# Values of density, mean nearest-neighbour distance and minimum direct gap in crystals that contain zirconium

What follows is a table of density, mean nearest-neighbour distance and minimum direct gap for 15 crystals that contain zirconium, computed with PBE in GPAW. Unlike the other columns, the mean atomic mass is simply worked out from the formula and is not a computed result.

\begin{tabular}{lrrrrr}
\hline
crystal & structure & density (g/cm³) & mean nearest-neighbour distance (Å) & minimum direct gap (eV) & mean atomic mass (u) \\
\hline
ZrSiC2 & Cm & 4.85 & 1.994 & 0.3 & 35.8 \\
Zr2Fe2AsI & R3m & 7.68 & 2.530 & 0.6 & 82.7 \\
ZrSi4GeN8 & R3m & 4.72 & 1.877 & 1.3 & 27.7 \\
ZrPtGe & half-Heusler & 10.02 & 2.683 & 1.8 & 119.6 \\
ZrSiGe2O8 & Immm & 5.31 & 1.871 & 2.0 & 32.7 \\
ZrSnO3 & P4mm & 5.80 & 2.100 & 2.2 & 51.6 \\
ZrSiO4 & P-4m2 & 4.83 & 1.883 & 2.3 & 30.6 \\
ZrTiPb2O6 & Imm2 & 7.77 & 2.037 & 2.8 & 64.9 \\
BaSrZr2O6 & R3m & 5.65 & 2.234 & 3.3 & 50.3 \\
NaLaZr2O6 & I-42m & 5.33 & 2.190 & 3.7 & 44.0 \\
SrCaZr2O6 & I-42m & 4.92 & 2.186 & 3.8 & 40.6 \\
Zr3SnO8 & I-42m & 6.22 & 2.045 & 3.8 & 43.4 \\
BaSrZrSnO6 & F-43m & 6.10 & 2.251 & 4.1 & 53.1 \\
ZrO2 & P4\_2/nmc & 5.95 & 2.072 & 4.2 & 41.1 \\
ZrSi2GeO8 & P3 & 2.49 & 1.675 & 4.3 & 29.0 \\
\hline
\end{tabular}

As a rough guide, the crystals whose density is higher are mostly also the ones whose mean atomic mass is higher. An example that does not fit is Zr3SnO8, whose density of 6.22 g/cm³ is higher than the 5.80 g/cm³ of ZrSnO3, while its mean atomic mass, at 43.4 u, is lower than the 51.6 u of ZrSnO3. Although the atoms of ZrSnO3 are heavier than those of Zr3SnO8, ZrSnO3 is less dense. Each atom takes up more room, 14.767 Å³ against 11.582 Å³, and because density is mean atomic mass divided by volume per atom, that difference outweighs the larger mass. The density ranges from 2.49 g/cm³ for ZrSi2GeO8 up to 10.02 g/cm³ for ZrPtGe. Among the 5 crystals that contain silicon, the density averages 4.44 g/cm³, while the other crystals average 6.54 g/cm³.